### Computed density, band gap, mean nearest-neighbour distance and formation energy: crystals that contain oxygen

This page collects calculated density, band gap, mean nearest-neighbour distance and formation energy for 13 crystals that contain oxygen. The calculations were carried out in VASP at the rev-vdW-DF2 level.

| crystal | density (g/cm³) | band gap (eV) | mean nearest-neighbour distance (Å) | formation energy (eV/atom) |
|---|---|---|---|---|
| CO2 (fluorite) | 3.3 | 0.0 | 1.9400 | 2.061 |
| MgGeO3 (R3m) | 3.8 | 0.0 | 1.9243 | −1.835 |
| SnO2 (CdI2 type) | 6.1 | 1.7 | 2.1164 | −1.636 |
| MgPbO2 (Amm2) | 7.6 | 0.8 | 2.1574 | −1.744 |
| PtGeO2 (P4mm) | 8.9 | 0.6 | 2.0756 | −0.554 |
| WTe3O12 (Pmm2) | 6.6 | 0.0 | 1.8872 | −1.031 |
| BaO (rock salt) | 6.0 | 2.0 | 2.7636 | −2.785 |
| Mg2SO4 (P2/c) | 2.2 | 1.0 | 1.6587 | −1.671 |
| LiCoPO4 (Pnma) | 3.9 | 0.3 | 1.6797 | −1.983 |
| GaN5O14 (I-4) | 2.4 | 1.5 | 1.2758 | −0.494 |
| MgCuO2 (Amm2) | 4.8 | 0.0 | 2.0171 | −1.636 |
| Ba2Cu2O3 (C2/m) | 5.1 | 1.8 | 2.0010 | −1.844 |
| ZnCd2O3 (P4mm) | 7.2 | 0.0 | 2.1529 | −0.956 |

In general, the density is higher where the mean nearest-neighbour distance is larger. An exception is found for BaO and PtGeO2: the mean nearest-neighbour distance of BaO is larger (2.7636 Å against 2.0756 Å), yet its density is lower (6.0 g/cm³ against 8.9 g/cm³).

The mean nearest-neighbour distance of BaO, 2.7636 Å, is the largest value in the table. At the other end, 1.2758 Å is obtained for GaN5O14. MgGeO3 and WTe3O12 have nearly the same mean nearest-neighbour distance (1.9243 Å and 1.8872 Å) but clearly different density values (3.8 g/cm³ and 6.6 g/cm³).